### Computed values of mean nearest-neighbour distance and density of states near the Fermi level for films that contain gallium

The table below lists the mean nearest-neighbour distance and density of states near the Fermi level of 18 films that contain gallium, all of which I calculated with PBEsol in Quantum ESPRESSO.

```json
[
  {"crystal": "TiGa(110)", "crystal structure": "P4/mmm", "film": "9.8 Å", "mean nearest-neighbour distance (Å)": 2.741, "DOS within 0.2 eV of the Fermi level (states/eV per atom)": 0.82},
  {"crystal": "GaInSe2(110)", "crystal structure": "P4/mmm", "film": "5.7 Å", "mean nearest-neighbour distance (Å)": 2.707, "DOS within 0.2 eV of the Fermi level (states/eV per atom)": 0.34},
  {"crystal": "La5Al3Ga2Ge5(110)", "crystal structure": "–", "film": "8 Å, Ga at the surface", "mean nearest-neighbour distance (Å)": 2.676, "DOS within 0.2 eV of the Fermi level (states/eV per atom)": 0.47},
  {"crystal": "Nb2Al3Ga3(100)", "crystal structure": "–", "film": "8 Å, Ga at the surface", "mean nearest-neighbour distance (Å)": 2.675, "DOS within 0.2 eV of the Fermi level (states/eV per atom)": 0.65},
  {"crystal": "GaMo6Sn(0001)", "crystal structure": "–", "film": "9 Å, Ga at the surface", "mean nearest-neighbour distance (Å)": 2.646, "DOS within 0.2 eV of the Fermi level (states/eV per atom)": 0.73},
  {"crystal": "TiGaSb(100)", "crystal structure": "Fdd2", "film": "5.3 Å", "mean nearest-neighbour distance (Å)": 2.596, "DOS within 0.2 eV of the Fermi level (states/eV per atom)": 0.79},
  {"crystal": "GaAu(100)", "crystal structure": "Pnma", "film": "6.1 Å", "mean nearest-neighbour distance (Å)": 2.593, "DOS within 0.2 eV of the Fermi level (states/eV per atom)": 0.36},
  {"crystal": "Ti2Ga(10-10)", "crystal structure": "P6_3/mmc", "film": "11.6 Å", "mean nearest-neighbour distance (Å)": 2.591, "DOS within 0.2 eV of the Fermi level (states/eV per atom)": 1.48},
  {"crystal": "Ga2Cu(001)", "crystal structure": "P4/mmm", "film": "11.5 Å", "mean nearest-neighbour distance (Å)": 2.588, "DOS within 0.2 eV of the Fermi level (states/eV per atom)": 0.39},
  {"crystal": "GaInP2(110)", "crystal structure": "–", "film": "8 Å, Ga at the surface", "mean nearest-neighbour distance (Å)": 2.502, "DOS within 0.2 eV of the Fermi level (states/eV per atom)": 0.38},
  {"crystal": "AlGa2InCu2(110)", "crystal structure": "–", "film": "8 Å, In at the surface", "mean nearest-neighbour distance (Å)": 2.490, "DOS within 0.2 eV of the Fermi level (states/eV per atom)": 0.44},
  {"crystal": "Li2GaRh(110)", "crystal structure": "F-43m", "film": "6.3 Å", "mean nearest-neighbour distance (Å)": 2.486, "DOS within 0.2 eV of the Fermi level (states/eV per atom)": 0.25},
  {"crystal": "GaIr3Ge2(001)", "crystal structure": "–", "film": "9 Å, Ga at the surface", "mean nearest-neighbour distance (Å)": 2.453, "DOS within 0.2 eV of the Fermi level (states/eV per atom)": 0.50},
  {"crystal": "Be2GaNi3(110)", "crystal structure": "–", "film": "11 Å, Ga at the surface", "mean nearest-neighbour distance (Å)": 2.236, "DOS within 0.2 eV of the Fermi level (states/eV per atom)": 0.37},
  {"crystal": "Ga2In3N5(110)", "crystal structure": "–", "film": "8 Å, Ga at the surface", "mean nearest-neighbour distance (Å)": 2.154, "DOS within 0.2 eV of the Fermi level (states/eV per atom)": 0.27},
  {"crystal": "Al2Ga3N5(110)", "crystal structure": "–", "film": "8 Å, Al at the surface", "mean nearest-neighbour distance (Å)": 1.992, "DOS within 0.2 eV of the Fermi level (states/eV per atom)": 0.06},
  {"crystal": "MgGaN(100)", "crystal structure": "P4/nmm", "film": "6.3 Å", "mean nearest-neighbour distance (Å)": 1.914, "DOS within 0.2 eV of the Fermi level (states/eV per atom)": 0.18},
  {"crystal": "GaB2N3(110)", "crystal structure": "–", "film": "8 Å, Ga at the surface", "mean nearest-neighbour distance (Å)": 1.609, "DOS within 0.2 eV of the Fermi level (states/eV per atom)": 0.20}
]
```

The density of states near the Fermi level ranges from 0.06 states/eV per atom for Al2Ga3N5(110) to 1.48 states/eV per atom for Ti2Ga(10-10). Crystals with a higher density of states near the Fermi level mostly have a larger mean nearest-neighbour distance as well, though this is a tendency and not a strict rule. An example that breaks the pattern is GaIr3Ge2(001) compared with GaInSe2(110). Its density of states near the Fermi level (0.50 states/eV per atom) is higher than that of GaInSe2(110) (0.34 states/eV per atom), and still its mean nearest-neighbour distance (2.453 Å) is smaller than the 2.707 Å of GaInSe2(110). I split the table into the 3 crystals that contain titanium and the rest. The first group has a mean density of states near the Fermi level of 1.03 states/eV per atom, the second one of 0.37 states/eV per atom.